## Crystals of two elements compared by elastic constant C12, shear modulus and density

Using VASP and PBEsol, the elastic constant C12, shear modulus and density were calculated for 8 crystals of two elements, as listed in the table below.

| crystal | structure | C12 (GPa) | shear modulus (GPa) | density (g/cm³) |
|---|---|---|---|---|
| HfIr2 | cubic Laves | 209 | 140.90 | 19.068 |
| HfRh3 | Cu3Au type | 195 | 126.41 | 13.759 |
| TaMo3 | P4/mmm | 166 | 116.40 | 12.281 |
| VH2 | fluorite | 130 | 97.95 | 4.868 |
| HfAl3 | Cu3Au type | 73 | 69.17 | 6.457 |
| AuPt7 | Fm-3m | 247 | 65.69 | 21.295 |
| AlCu | WC type | 88 | 52.74 | 5.666 |
| SrZn5 | P6/mmm | 46 | 36.73 | 6.444 |

In general, where the density is higher, the elastic constant C12 is higher too, with some exceptions. HfAl3 and VH2 go against this: HfAl3 has a density of 6.457 g/cm³ and VH2 one of 4.868 g/cm³, but the elastic constant C12 is 73 GPa for HfAl3 and 130 GPa for VH2, so that of HfAl3 is lower.